## A table of density, minimum optical phonon frequency and maximum zone-centre phonon frequency without LO shift for crystals of space group P4/mmm

In this example, MACE 0.3.16 and MACE-MPA-0 were used to calculate the density, minimum optical phonon frequency and maximum zone-centre phonon frequency without LO shift for 12 crystals of space group P4/mmm, and the results are collected in the table below.

| crystal | density (g/cm³) | min. optical phonon at Γ (cm⁻¹) | max. phonon at Γ, no LO shift (cm⁻¹) |
|---|---|---|---|
| InCuSn2 | 7.3 | -62.7 | 121.29 |
| CoRu2W | 13.7 | 123.8 | 192.96 |
| AlCo6Cu | 8.1 | 129.0 | 292.24 |
| Ca2Cd2SO3 | 4.9 | -109.0 | 471.26 |
| Lu8Te3SO8 | 9.4 | -94.0 | 501.51 |
| RbLaRu2O6 | 6.7 | 38.9 | 639.63 |
| NaLaSn2O6 | 6.1 | -60.2 | 732.41 |
| BaZr3O6 | 5.7 | -205.3 | 733.61 |
| SbBrO2 | 4.6 | -123.9 | 739.13 |
| K3Ta2NbO9 | 6.0 | -173.6 | 793.30 |
| BaFeSn2O6 | 6.3 | -206.9 | 831.71 |
| Sc2AlRuO6 | 4.7 | -230.0 | 912.08 |

One trend stands out: when the minimum optical phonon frequency is higher, the maximum zone-centre phonon frequency without LO shift is in most cases lower. Looking closely, NaLaSn2O6 and Ca2Cd2SO3 do not fit the pattern. The minimum optical phonon frequency is -60.2 cm⁻¹ for NaLaSn2O6 and -109.0 cm⁻¹ for Ca2Cd2SO3, while the maximum zone-centre phonon frequency without LO shift is 732.41 cm⁻¹ for NaLaSn2O6 and 471.26 cm⁻¹ for Ca2Cd2SO3, so the maximum zone-centre phonon frequency without LO shift of NaLaSn2O6 is higher. Here is a simple rule for reading the table: a negative phonon frequency is really an imaginary one. If such a value appears, the structure is not stable in this form.